The table below lists the lattice parameter a, lattice parameter b and density of states near the Fermi level of 9 crystals of space group Pm that contain silicon. I calculated all values with PBEsol in Quantum ESPRESSO.

```
crystal,a (Å),b (Å),DOS within 0.2 eV of the Fermi level (states/eV per atom)
Ni3PtSi4,5.22,3.406,0.266
CoPtIr2Si4,5.37,3.345,0.262
Ni2Pd2Si3Ge,5.40,3.418,0.299
Pt3IrSi4,5.48,3.586,0.226
Pd3PtSi3Ge,5.59,3.520,0.276
TiNi3Si3Ge,5.63,2.917,0.541
Ti2Ni2Si3Ge,5.89,2.836,0.572
Hf2Ni2Si3Ge,6.01,2.952,0.505
Zr2Ni2Si3Ge,6.02,2.934,0.558
```

Crystals with a higher density of states near the Fermi level mostly have a smaller lattice parameter b. Not every pair follows this. For Ni2Pd2Si3Ge the density of states near the Fermi level is 0.299 states/eV per atom and for CoPtIr2Si4 it is 0.262 states/eV per atom, so Ni2Pd2Si3Ge has the higher density of states near the Fermi level, yet the lattice parameter b of Ni2Pd2Si3Ge, 3.418 Å, is larger than that of CoPtIr2Si4, 3.345 Å. I find a steady fall in the density of states near the Fermi level as one element is replaced by the next heavier one in its group: Ti2Ni2Si3Ge 0.572 states/eV per atom, Zr2Ni2Si3Ge 0.558 states/eV per atom, Hf2Ni2Si3Ge 0.505 states/eV per atom. I average the density of states near the Fermi level separately: 0.258 states/eV per atom for the 4 crystals that contain platinum, and 0.495 states/eV per atom for the rest. Among these crystals, the density of states near the Fermi level of Ti2Ni2Si3Ge is highest, at 0.572 states/eV per atom, while that of Pt3IrSi4 is lowest, at 0.226 states/eV per atom.